Density and mean nearest-neighbour distance of crystals of space group I4/mmm that contain phosphorus

For 16 crystals of space group I4/mmm that contain phosphorus I computed the density and mean nearest-neighbour distance using PET-OMAD-S as implemented in UPET 0.3.1. The values are collected below. Unlike the other columns, the mean atomic mass needs no calculation, since the formula fixes it.

```
crystal    density (g/cm³)  mean atomic mass (u)  mean nearest-neighbour distance (Å)
BaIr2P2              9.967                116.74                                 2.55
Zr4P4C               3.918                 55.64                                 2.44
LiAu2P2              8.707                 92.57                                 2.51
KRh2P2               5.250                 61.37                                 2.53
BaNi2P2              5.922                 63.33                                 2.44
In3Sb2P              6.799                103.16                                 2.80
CaRh2P2              6.700                 61.57                                 2.45
LaRu2P2              7.841                 80.60                                 2.50
CaCu2P2              5.038                 45.82                                 2.46
Al3Sb2P              4.740                 59.24                                 2.59
LaScP                5.278                 71.61                                 2.88
Sr4P2O               3.969                 61.20                                 2.67
YRu2P2               7.698                 70.60                                 2.48
BaCaPd4P4            6.860                 72.70                                 2.56
SrFe2P2              5.498                 52.25                                 2.37
LaNi2P2              7.082                 63.65                                 2.44
```

BaIr2P2 has the highest density in the table, 9.967 g/cm³, and Zr4P4C the lowest, 3.918 g/cm³. On the whole, the mean atomic mass is higher where the density is higher. An exception I find is CaRh2P2, whose density (6.700 g/cm³) is higher than that of LaScP (5.278 g/cm³) while its mean atomic mass (61.57 u) is lower than that of LaScP (71.61 u). The lower density of LaScP compared with CaRh2P2 is explained by the room its atoms take up, 22.5 Å³ per atom against 15.3 Å³. That more than makes up for their greater mass. A further exception appears when I compare YRu2P2 with In3Sb2P. YRu2P2 has the higher density of the two, 7.698 g/cm³ against 6.799 g/cm³, yet the mean atomic mass of YRu2P2 is lower, with 70.60 u against 103.16 u for In3Sb2P. In3Sb2P has the heavier atoms of the two and is still less dense than YRu2P2. The reason is that its atoms take up more room: 25.2 Å³ per atom against 15.2 Å³. A similar density does not mean a similar mean atomic mass here: In3Sb2P has 6.799 g/cm³ and 103.16 u, CaRh2P2 has 6.700 g/cm³ and 61.57 u.